Crystals of space group Cmm2: minimum optical phonon frequency and Young's modulus

The table below lists the minimum optical phonon frequency and Young's modulus of 10 crystals of space group Cmm2, all calculated with PET-OMAD-S in UPET.

| crystal | min. optical phonon at Γ (cm⁻¹) | Young's modulus (GPa) |
|---|---|---|
| Sc3Al3Ga2N8 | 135 | 178 |
| Zn3Al2Ge3N8 | 111 | 212 |
| TaNb2WO8 | 99 | 268 |
| AlGa3Sb2As2 | 61 | 81 |
| Ga2In2SbP3 | 52 | 78 |
| Si5Sn2Pb | 43 | 70 |
| Sc3Al3Ga2P8 | 42 | 35 |
| Ta3NbWMo3 | 39 | 171 |
| In2B2SbP3 | 37 | 52 |
| Sc3Al3Ga2As8 | 32 | 36 |

Of all the crystals in the table, TaNb2WO8 has the highest Young's modulus, at 268 GPa, and Sc3Al3Ga2P8 has the lowest, at 35 GPa. Crystals with a higher Young's modulus tend to have a higher minimum optical phonon frequency as well. The tendency does not hold everywhere. Compared with Sc3Al3Ga2N8, TaNb2WO8 has a higher Young's modulus (268 GPa against 178 GPa) but a lower minimum optical phonon frequency (99 cm⁻¹ against 135 cm⁻¹). The tendency does not hold for Ta3NbWMo3 and Ga2In2SbP3 either. Here Ta3NbWMo3 is the crystal with the higher Young's modulus, 171 GPa as opposed to 78 GPa, while its minimum optical phonon frequency (39 cm⁻¹) is lower than that of Ga2In2SbP3 (52 cm⁻¹). On average, the Young's modulus is 55 GPa for the 3 crystals that contain phosphorus and 145 GPa for the remaining ones.